### Calculated defect formation energy and outward shift of the neighbours of point defects in crystals that contain zinc

This table contains defect formation energy and outward shift of the neighbours of 9 point defects in crystals that contain zinc. The values come from PBE calculations run in the unnamed code.

| crystal | crystal structure | defect | defect formation energy (eV) | mean outward shift of neighbours (Å) |
|---|---|---|---|---|
| Zn2TeSe | P3m1 | Te vacancy, cell of 35 atoms | 2.63 | −0.3 |
| Mg2ZnHgO4 | Amm2 | Zn-on-Hg antisite, cell of 32 atoms | −2.61 | −0.2 |
| CaZnPI | R3m | P vacancy, cell of 27 atoms | 3.57 | −0.1 |
| ZnSn2O3 | – | Sn-on-Zn antisite, sheet, cell of 36 atoms | −0.10 | −0.1 |
| Y2ZnPt | P4/mmm | Zn vacancy, cell of 31 atoms | 1.22 | 0.0 |
| MgZnSeS | P3m1 | Zn vacancy (next to 3 S and 1 Se), cell of 47 atoms | 4.00 | 0.0 |
| ZnCd2S3 | Imm2 | Zn vacancy, cell of 29 atoms | 4.20 | 0.0 |
| MgZn3O4 | Cm | Mg vacancy (site 1 of 2), cell of 31 atoms | 7.85 | 0.2 |
| ZnCdCu2F8 | Cccm | Cu vacancy (site 1 of 2), cell of 23 atoms | 4.31 | 0.3 |

A higher defect formation energy mostly goes with a larger outward shift of the neighbours in this table. The Te vacancy in Zn2TeSe and the Sn-on-Zn antisite in ZnSn2O3 do not follow this tendency. The Te vacancy in Zn2TeSe has the higher defect formation energy (2.63 eV against −0.10 eV), but its outward shift of the neighbours is smaller (−0.3 Å against −0.1 Å).

Defect energies are for neutral defects, with atoms exchanged against the pure elements.